The table lists the maximum gap near the Fermi level and maximum atomic spin moment of 8 point defects in crystals that contain strontium, calculated at the SCAN level with VASP. The geometries used here were obtained from an earlier relaxation with PBEsol.

```
crystal     crystal structure                            defect  max. gap near the Fermi level (eV)  max. spin moment of an atom (μB)
BaSrTi2O6                  Pm                             25% V                               1.157                             0.845
BaSrMgTeO6              F-43m      Te vacancy, cell of 39 atoms                               1.708                             0.717
SrCaF4                   R-3m  F interstitial, cell of 25 atoms                               6.595                             0.572
Sr2HfTiO6                I4/m                           16.7% N                               1.718                             0.563
SrTiO3                 I4/mcm                          16.7% Br                               3.390                             0.455
SrCaAu4O8                 I-4                          6.25% Cl                               1.544                             0.260
Sr2TiO4                I4/mmm        Bi-doped, cell of 35 atoms                               1.613                             0.230
Ba5SrO6                  C2/m        Rb-doped, cell of 24 atoms                               2.681                             0.119
```

The present results reveal no clear association between maximum atomic spin moment and maximum gap near the Fermi level. The maximum atomic spin moment of the F interstitial in SrCaF4 (0.572 μB) is close to that of Sr2HfTiO6 with 16.7% N (0.563 μB), whereas their maximum gap near the Fermi level values, 6.595 eV and 1.718 eV, are distinctly different.